The table lists the calculated elastic constant C12 and elastic constant C11 of 13 crystals of three elements, obtained with MACE-MPA-0 in MACE. The mean atomic mass follows from the formula and is not a calculated result.

```
crystal	C12 (GPa)	C11 (GPa)	mean atomic mass (u)
Nb3MoN4 (Pm-3m)	199.99	580.98	54
CrMoC2 (P4/mmm)	268.15	503.25	43
Mn3AlCo4 (Im-3m)	140.65	272.61	53
Hg2Ir2O7 (Fd-3m)	127.16	225.68	82
CeY2H9 (P-3m1)	56.25	209.34	27
SrZrO2 (R3m)	97.95	155.52	53
MgCd4O5 (I-4)	79.38	119.59	55
AlGaAu (half-Heusler)	74.77	110.04	98
Ba3GeO (Pm-3m)	22.39	78.58	100
CaAg4Bi2 (R-3m)	39.88	76.75	127
YInS2 (R3m)	20.59	73.03	67
Li6NiCl8 (Fm-3m)	22.61	51.96	26
GaInTe3 (R32)	57.17	51.62	113
```

In general, the elastic constant C11 is higher for crystals whose elastic constant C12 is higher. Compared with Ba3GeO, GaInTe3 has the higher elastic constant C12 (57.17 GPa against 22.39 GPa), yet its elastic constant C11 is lower, at 51.62 GPa against 78.58 GPa. MgCd4O5 is a further exception: its elastic constant C12 is higher than that of CeY2H9 (79.38 GPa vs. 56.25 GPa), yet its elastic constant C11 is lower than that of CeY2H9 (119.59 GPa vs. 209.34 GPa). Among these crystals, CrMoC2 has the highest elastic constant C12, at 268.15 GPa, and YInS2 the lowest elastic constant C12, at 20.59 GPa.